**Crystals of space group P-3m1: volume per atom, heat capacity at 300 K and elastic constant C44**

This table lists 7 crystals of space group P-3m1. For each one it gives the volume per atom, heat capacity at 300 K and elastic constant C44. All values were calculated with PBEsol in VASP.

\begin{tabular}{lrrr}
\hline
crystal & volume per atom (Å³) & isobaric heat capacity at 300 K (J/(K·mol of atoms)) & C44 (GPa) \\
\hline
Ca3Bi2 & 33.8 & 24.9 & 21.99 \\
CaCd2As2 & 23.5 & 24.6 & 28.42 \\
Cd2SnS3 & 21.0 & 24.9 & 36.11 \\
AlIn2As3 & 21.1 & 25.4 & 37.30 \\
MgPb2SeS2 & 23.8 & 24.8 & 44.53 \\
InAuPd2 & 16.7 & 25.5 & 56.86 \\
Bi2SO2 & 18.2 & 23.6 & 60.00 \\
\hline
\end{tabular}

Which crystal has the highest elastic constant C44? That's Bi2SO2, at 60.00 GPa. The lowest belongs to Ca3Bi2, at 21.99 GPa. Now compare the volume per atom with the elastic constant C44. A larger volume per atom mostly comes with a lower elastic constant C44. But look at MgPb2SeS2 and Cd2SnS3. MgPb2SeS2 has the larger volume per atom, 23.8 Å³ against 21.0 Å³. Yet its elastic constant C44 is higher: 44.53 GPa against 36.11 GPa. The volume per atom of CaCd2As2 is 23.5 Å³. For MgPb2SeS2 it's 23.8 Å³. Almost the same. But the elastic constant C44 is 28.42 GPa for one and 44.53 GPa for the other.